Below are 9 crystals that contain silicon with their minimum direct gaps, as calculated using VASP 6.6.1 with LAK. Structures used here had been relaxed beforehand with rev-vdW-DF2. The column for mean atomic mass follows from each formula and is not an output of the calculations. Some of these crystals exist only on paper, and calculations like these do not tell which ones can be made.

| crystal | minimum direct gap (eV) | mean atomic mass (u) |
|---|---|---|
| SiC (P6_3mc) | 4.0 | 20 |
| SiC (P-6m2) | 2.3 | 20 |
| SiC (zinc blende) | 5.5 | 20 |
| Si3H (P-3m1) | 2.0 | 21 |
| WSiGe2O8 (P3) | 3.3 | 40 |
| PtSi4SnC4 (R3m) | 0.7 | 47 |
| SiPbP2 (P3m1) | 1.4 | 74 |
| SiPbSbP (R3m) | 1.6 | 97 |
| SiPbSbAs (R3m) | 1.3 | 108 |

- As a general tendency, a higher mean atomic mass goes with a smaller minimum direct gap in this table.
- Compare SiPbSbP with PtSi4SnC4. The mean atomic mass of SiPbSbP is higher (97 u against 47 u), yet its minimum direct gap (1.6 eV) is larger than that of PtSi4SnC4 (0.7 eV).
- For the 3 entries that contain lead, the mean minimum direct gap comes to 1.4 eV. For the rest it is 3.0 eV.
- At the top of the minimum direct gap range sits SiC (zinc blende) with 5.5 eV. At the bottom is PtSi4SnC4 with 0.7 eV.